Below, 14 crystals that contain oxygen are listed together with their band gaps, which were obtained from HSE06@PBE calculations in GPAW. The crystal structures had been relaxed with PBE before these calculations were made. Unlike the other columns, the mean atomic mass follows directly from the formula. No conclusion can be drawn from such calculations as to whether each of these crystals can be made, and some have been described only on paper.

```
crystal                    mean atomic mass (u)  band gap (eV)
SiPbO3 (cubic perovskite)                  56.7          2.452
Zr3GeO8 (I-42m)                            39.5          6.022
Li2TaPO6 (R-3)                             32.2          5.414
HfSnO4 (P4/mmm)                            60.2          2.132
HfSnO4 (Pmma)                              60.2          4.533
Al5In3O12 (P1)                             33.6          4.271
TaInPb2O6 (P4/mmm)                         80.6          3.054
Mg3ZnO4 (C2/m)                             25.3          4.874
MgGa4CdO8 (F-43m)                          38.8          3.633
ZnO (P4_2/mnm)                             40.7          2.486
Lu4PClO4 (C2/m)                            83.0          1.341
YAlO3 (C2/m)                               32.8          5.817
Ga2Ge2O7 (C2/c)                            36.1          4.288
GeO2 (Cc)                                  34.9          5.169
```

A tendency is seen for the mean atomic mass to fall as the band gap rises: a larger band gap mostly goes with a lower mean atomic mass. An exception is found in Zr3GeO8 and Al5In3O12: the band gap of Zr3GeO8 is larger (6.022 eV against 4.271 eV), yet its mean atomic mass is higher (39.5 u against 33.6 u). A deviation of the same kind is observed for HfSnO4 (Pmma) relative to MgGa4CdO8. The band gap of HfSnO4 (Pmma) is larger, at 4.533 eV against 3.633 eV, but a higher mean atomic mass is obtained for it (60.2 u against 38.8 u). A mean band gap of 5.160 eV is found for the 3 crystals that contain germanium, compared with 3.637 eV for the rest.